### Calculated formation energy and mean nearest-neighbour distance for a set of crystals that contain bismuth

Using r2SCAN within GPAW, we calculated the formation energy and mean nearest-neighbour distance of 12 crystals that contain bismuth. The results are collected in the table. Values of the mean atomic mass follow from the formula of each crystal and are not calculation results.

```json
[
  {"crystal": "Os2Bi2O7", "structure": "Fd-3m", "formation energy (eV/atom)": -1.1352, "mean atomic mass (u)": 83, "mean nearest-neighbour distance (Å)": 2.0575},
  {"crystal": "Bi2O3", "structure": "P2_1/c", "formation energy (eV/atom)": -1.2744, "mean atomic mass (u)": 93, "mean nearest-neighbour distance (Å)": 2.1456},
  {"crystal": "InB2Bi2As", "structure": "Cm", "formation energy (eV/atom)": 0.4617, "mean atomic mass (u)": 105, "mean nearest-neighbour distance (Å)": 2.2886},
  {"crystal": "Ga4BiAs3", "structure": "Pmm2", "formation energy (eV/atom)": -0.3160, "mean atomic mass (u)": 89, "mean nearest-neighbour distance (Å)": 2.4966},
  {"crystal": "Bi2Cl5F", "structure": "I4/mmm", "formation energy (eV/atom)": -1.2831, "mean atomic mass (u)": 77, "mean nearest-neighbour distance (Å)": 2.5394},
  {"crystal": "Ga2BiAs", "structure": "P-4m2", "formation energy (eV/atom)": -0.1832, "mean atomic mass (u)": 106, "mean nearest-neighbour distance (Å)": 2.5640},
  {"crystal": "SrBi2S6", "structure": "P-31m", "formation energy (eV/atom)": -0.4249, "mean atomic mass (u)": 78, "mean nearest-neighbour distance (Å)": 2.6663},
  {"crystal": "Nb3Bi", "structure": "Pm-3n", "formation energy (eV/atom)": -0.0568, "mean atomic mass (u)": 122, "mean nearest-neighbour distance (Å)": 2.7562},
  {"crystal": "AlGaBi2Sb4", "structure": "I-42m", "formation energy (eV/atom)": 0.0924, "mean atomic mass (u)": 125, "mean nearest-neighbour distance (Å)": 2.7762},
  {"crystal": "BiSb3", "structure": "R-3m", "formation energy (eV/atom)": -0.0012, "mean atomic mass (u)": 144, "mean nearest-neighbour distance (Å)": 2.9299},
  {"crystal": "CdBi2", "structure": "I4_122", "formation energy (eV/atom)": 0.0488, "mean atomic mass (u)": 177, "mean nearest-neighbour distance (Å)": 2.9918},
  {"crystal": "MgHgBi", "structure": "P4/nmm", "formation energy (eV/atom)": -0.1014, "mean atomic mass (u)": 145, "mean nearest-neighbour distance (Å)": 3.0795}
]
```

In general, the mean atomic mass is higher where the mean nearest-neighbour distance is larger, although the relation is not strict. One departure from the trend concerns SrBi2S6 and InB2Bi2As: the mean nearest-neighbour distance of SrBi2S6 is larger (2.6663 Å versus 2.2886 Å), yet its mean atomic mass (78 u) is lower than that of InB2Bi2As (105 u). Of all entries, MgHgBi shows the largest mean nearest-neighbour distance, 3.0795 Å, whereas the mean nearest-neighbour distance of Os2Bi2O7, 2.0575 Å, is the smallest.